Here we collect 8 crystals that contain nickel and their net spin moment per atom and Fermi velocity. Every value was calculated with rSCAN, using GPAW.

```
crystal     structure  net moment per atom (μB)  mean Fermi velocity (×10⁵ m/s)
VNiSi    half-Heusler                       0.3                           1.418
NiMoSi   half-Heusler                       0.6                           1.749
NiRh2Sn       Heusler                       0.3                           1.843
NiO       zinc blende                       1.0                           2.035
NiO         CsCl type                       1.0                           2.068
Co3Ni          I4/mmm                       1.5                           4.003
NiReGe   half-Heusler                       0.9                           4.096
NiReBi   half-Heusler                       1.2                           5.447
```

On the whole, the Fermi velocity and the net spin moment per atom go up together: a higher Fermi velocity tends to come with a larger net spin moment per atom. The trend breaks for NiReGe and NiO (zinc blende). NiReGe has a Fermi velocity of 4.096 ×10⁵ m/s and NiO (zinc blende) one of 2.035 ×10⁵ m/s, yet the net spin moment per atom is 0.9 μB for NiReGe and 1.0 μB for NiO (zinc blende), so smaller for NiReGe.